## Crystals that contain magnesium and their minimum direct gaps

The minimum direct gaps of 8 crystals that contain magnesium were calculated with PBEsol+D3(BJ) in GPAW, and the results are collected in the following table. Prior to these calculations, all structures were relaxed with r2SCAN. The mean atomic mass is not a result of the calculations but follows directly from the chemical formula.

\begin{tabular}{lrr}
\hline
crystal & mean atomic mass (u) & minimum direct gap (eV) \\
\hline
NaMgBO3 (C2/c) & 17.7 & 3.83 \\
MgTe (rock salt) & 76.0 & 2.14 \\
Mg2GePbO4 (Cm) & 49.1 & 1.70 \\
Mg6Te2Se3S (P3m1) & 55.8 & 1.52 \\
MgZn3Se3S (Pm) & 61.2 & 1.49 \\
Mg3Zn2CdSe6 (P3m1) & 65.8 & 1.17 \\
Mg2Zn4Te3S3 (Cm) & 65.8 & 0.63 \\
MgSb2O6 (Cmmm) & 40.4 & 0.60 \\
\hline
\end{tabular}

The largest minimum direct gap in the table belongs to NaMgBO3 (3.83 eV), the smallest minimum direct gap to MgSb2O6 (0.60 eV). A comparison of the mean atomic mass and minimum direct gap columns reveals no consistent trend. Not all of these crystals are necessarily makeable, and calculations of this kind do not decide the matter. Some exist only on paper.